# Ionisation energy, minimum direct gap and electron affinity across films that contain germanium

The table below lists ionisation energy, minimum direct gap and electron affinity for 8 films that contain germanium. These are calculated values, obtained with WC using GPAW. All structures used here come from an earlier relaxation with r2SCAN.

```
crystal          crystal structure             film  ionisation energy (eV)  minimum direct gap (eV)  electron affinity (eV)
GePb3C2(11-20)                P3m1            5.9 Å                    4.03                    0.480                     3.6
Mg2Ge(111)            antifluorite            7.3 Å                    3.32                    0.684                     2.7
GeSnTeSe(11-20)                R3m            8.4 Å                    4.80                    0.939                     4.1
Si3GeSn2(11-20)               P3m1  6.1 Å, H-capped                    4.67                    1.393                     3.3
SiGe(010)                       Cm  3.9 Å, H-capped                    4.88                    2.089                     2.8
SiGeO4(010)                   Cmmm            9.2 Å                    7.55                    2.163                     5.4
MgGeO3(001)                   Pnma            5.0 Å                    6.17                    2.479                     3.8
GeO2(0001)                  P3_221            9.5 Å                    8.21                    3.724                     4.6
```

If you compare ionisation energies and minimum direct gaps, the crystals with the higher ionisation energies mostly also have the larger minimum direct gaps. An example that does not fit is GePb3C2(11-20) against Mg2Ge(111): 4.03 eV against 3.32 eV in ionisation energy, but 0.480 eV against 0.684 eV in minimum direct gap, so the minimum direct gap of GePb3C2(11-20) is smaller. Averaged over the 3 entries that contain oxygen, the ionisation energy is 7.31 eV, compared with 4.34 eV for the remaining ones. GeO2(0001) has the highest ionisation energy, at 8.21 eV, while Mg2Ge(111) has the lowest, at 3.32 eV.